For this table we took 11 crystals that contain indium and ran LDA calculations in SIESTA to get their mean nearest-neighbour distance and density. Unlike the other columns, the mean atomic mass needed no calculation, since the formula fixed it.

```
crystal,structure,mean nearest-neighbour distance (Å),density (g/cm³),mean atomic mass (u)
LiInBi4Sb4Te14,P2/m,3.00,7.26,134.63
Ga4InSbP4,R3m,2.39,4.72,63.94
AlGa2InSb4,Cm,2.66,5.37,96.04
InAg5SbO6,P312,2.12,8.13,67.07
AlInSbAs,P3m1,2.55,4.98,84.62
GaIn4Sb3P2,Cm,2.57,5.48,95.62
InBiTe3,R3m,3.00,7.44,141.32
In2Te3,P-3m1,2.93,6.85,122.49
GaIn2As3,P-3m1,2.74,6.84,87.35
Ga2InSbAs2,P3m1,2.53,5.57,87.64
MgIn4CdSe8,F-43m,2.64,5.66,87.70
```

Crystals whose mean atomic mass was higher usually had a mean nearest-neighbour distance that was larger as well, with some exceptions. Take GaIn4Sb3P2 and GaIn2As3. GaIn4Sb3P2 had a higher mean atomic mass (95.62 u vs. 87.35 u) but a smaller mean nearest-neighbour distance (2.57 Å vs. 2.74 Å), which went against the trend.

These calculations could not show whether every one of these crystals can actually be made. Some exist only on paper.